# Crystals that contain boron: minimum direct gaps

For 10 crystals that contain boron, the table gives the minimum direct gaps as calculated with HSE06@PBE in GPAW 26.7.0. The calculations start from crystal structures that rVV10 has already relaxed. The formula gives the mean atomic mass directly, independent of the calculations.

```
crystal           mean atomic mass (u)  minimum direct gap (eV)
BN (P-6m2)                          12                     5.80
BN (P6_3/mmc)                       12                     4.92
AlB3N4 (Amm2)                       14                     4.37
AlGaB2N4 (Pmm2)                     22                     3.81
GaB3P2N2 (Pmm2)                     24                     2.25
AgBP2S6 (C2)                        37                     2.07
Al2B2AsN3 (Pmm2)                    24                     2.04
Ga2B2AsN3 (Pmm2)                    35                     1.92
InBN2 (Pmma)                        38                     1.29
AlB3As4 (Amm2)                      45                     1.17
```

Crystals with a larger minimum direct gap mostly have a lower mean atomic mass. The tendency fails for AgBP2S6 against Al2B2AsN3: the minimum direct gap of AgBP2S6 is larger (2.07 eV versus 2.04 eV), and still its mean atomic mass is higher (37 u versus 24 u).